Density and minimum optical phonon frequency computed for crystals of space group Amm2

Listed below are density and minimum optical phonon frequency for 16 crystals of space group Amm2. None of the values is measured, since all come from PET-MAD-S 1.6 calculations in UPET.

| crystal | density (g/cm³) | min. optical phonon at Γ (cm⁻¹) |
|---|---|---|
| RbNa2S3 | 2.35 | 23.1 |
| NaLiB2F8 | 2.57 | -28.9 |
| MgZnH3F | 3.13 | 83.8 |
| Si5Sn | 3.21 | 61.9 |
| SiGe | 3.91 | 77.5 |
| Sc2InB3N6 | 4.28 | -572.2 |
| TiVSi4 | 4.38 | 173.3 |
| Al3GaSb4 | 4.50 | 42.3 |
| Ta2NbVO10 | 4.85 | -166.7 |
| Ca4Bi2PN | 4.87 | -98.6 |
| Cu2BrCl | 5.65 | -35.9 |
| CaCdSn2 | 5.75 | 14.8 |
| Ga4Ag3 | 8.15 | -32.8 |
| Ta2VCN2 | 11.31 | 178.7 |
| Zr5Hf5Pt6 | 13.37 | -31.9 |
| Ta2WMo3 | 14.04 | 101.9 |

The density and the minimum optical phonon frequency do not appear to be related in any clear way in these data. The mean density is 10.07 g/cm³ over the 3 crystals that contain tantalum. Over all other crystals it is 5.09 g/cm³. Negative entries in the phonon table stand for imaginary frequencies. An imaginary frequency means that the structure is unstable in the form given.